The table lists the calculated surface energy and work function of 10 films with (111) faces. All values were obtained with PBE in VASP 6.6.1.

| crystal | crystal structure | film | surface energy (J/m²) | work function (eV) |
|---|---|---|---|---|
| LaBi3(111) | Cu3Au type | 11.6 Å | 0.42 | 3.844 |
| InAg3(111) | Cu3Au type | 12.2 Å | 0.56 | 4.337 |
| Ti2Ni(111) | antifluorite | 6.8 Å | 1.45 | 2.970 |
| TeS3(111) | Im-3m | 4.8 Å | 0.00 | 5.865 |
| Fe(111) | bcc | 4.9 Å | 2.71 | 3.910 |
| LuGa3(111) | Cu3Au type | 4.9 Å | 0.94 | 3.521 |
| Ru(111) | fcc | 19.8 Å | 2.32 | 4.932 |
| LaPb3(111) | Cu3Au type | 8.6 Å | 0.44 | 3.656 |
| LaSn3(111) | Cu3Au type | 11.1 Å | 0.47 | 3.619 |
| ZrIr3(111) | Cu3Au type | 13.8 Å | 2.36 | 4.675 |

Of all entries, Fe(111) has the highest surface energy (2.71 J/m²) and TeS3(111) the lowest surface energy (0.00 J/m²). In this set, the work function does not follow the surface energy in any clear way. For the 3 crystals that contain lanthanum, the mean surface energy is 0.44 J/m². The remaining entries average 1.48 J/m².